### Density of states near the Fermi level and maximum zone-centre phonon frequency without LO shift of crystals that contain nitrogen

For 11 crystals that contain nitrogen, the density of states near the Fermi level and maximum zone-centre phonon frequency without LO shift were calculated with r2SCAN. The calculations were run in the unnamed plane-wave code, and the results are collected in the table.

```
crystal            DOS within 0.2 eV of the Fermi level (states/eV per atom)  max. phonon at Γ, no LO shift (cm⁻¹)
TiNb3C2N2 (P-6m2)                                                       0.40                                 720.7
ZrTiN2 (P-6m2)                                                          0.28                                 664.9
ZrHf3N4 (P-6m2)                                                         0.24                                 644.9
Ti3InN4 (Pm-3m)                                                         0.46                                 637.8
TaWN2 (Pmm2)                                                            0.38                                 603.4
Ti3NbN4 (Cmmm)                                                          0.42                                 598.8
WMoN2 (P6_3/mmc)                                                        0.33                                 566.5
Zr3HfN4 (I4/mmm)                                                        0.31                                 501.4
In3AsPN (P3m1)                                                          0.09                                 497.8
WN (WC type)                                                            0.49                                 477.1
Ga2PN (P4/mmm)                                                          0.40                                 393.2
```

When the maximum zone-centre phonon frequency without LO shift and the density of states near the Fermi level are compared across the table, no consistent relation is found. The maximum zone-centre phonon frequency without LO shift of Zr3HfN4, 501.4 cm⁻¹, is close to that of In3AsPN, 497.8 cm⁻¹. The density of states near the Fermi level, however, is 0.31 states/eV per atom for Zr3HfN4 and 0.09 states/eV per atom for In3AsPN.